The values in the following table are the mean nearest-neighbour distance and formation energy of 15 crystals that contain lead. I obtained them from SevenNet-0 calculations carried out in SevenNet 0.13.0. Of the quantities listed, only the mean atomic mass is not a calculated value, because it is given by the formula.

```
crystal               mean atomic mass (u)  mean nearest-neighbour distance (Å)  formation energy (eV/atom)
Sr4Zr2SnPbO12 (P4/m)                    53                                 2.21                       −2.62
PbTiO3 (I4/mcm)                         61                                 2.13                       −2.33
PbBi (CsCl type)                       208                                 3.47                        0.05
Pb4SeS3 (Imma)                         125                                 2.99                       −0.55
Sr3PbO4 (Pm-3m)                         67                                 2.61                       −2.32
PbAs2O6 (P-31m)                         50                                 1.95                       −1.31
BaPbO3 (Imma)                           79                                 2.31                       −1.75
ZnCuPb2O6 (R3)                          64                                 2.08                       −0.88
LuPb2AsSe6 (P4/mmm)                    114                                 2.75                       −0.40
PbBi (WC type)                         208                                 3.52                        0.03
SrZrSnPbO6 (P4/mmm)                     60                                 2.24                       −2.32
Ni3Pb2S2 (R-3m)                         94                                 2.36                       −0.32
Au2PbAsP (Amm2)                        141                                 2.50                       −0.08
Pb2TeO5 (C2/c)                          78                                 2.07                       −1.18
TiTaPb2O6 (Fm-3m)                       74                                 2.19                       −2.24
```

The highest formation energy in the table belongs to PbBi (CsCl type) (0.05 eV/atom), the lowest to Sr4Zr2SnPbO12 (−2.62 eV/atom). Where one crystal has a higher mean atomic mass than another, its formation energy is usually higher too. The formation energy of Sr3PbO4 is lower than that of PbAs2O6 (−2.32 eV/atom against −1.31 eV/atom), even though Sr3PbO4 has the higher mean atomic mass (67 u against 50 u).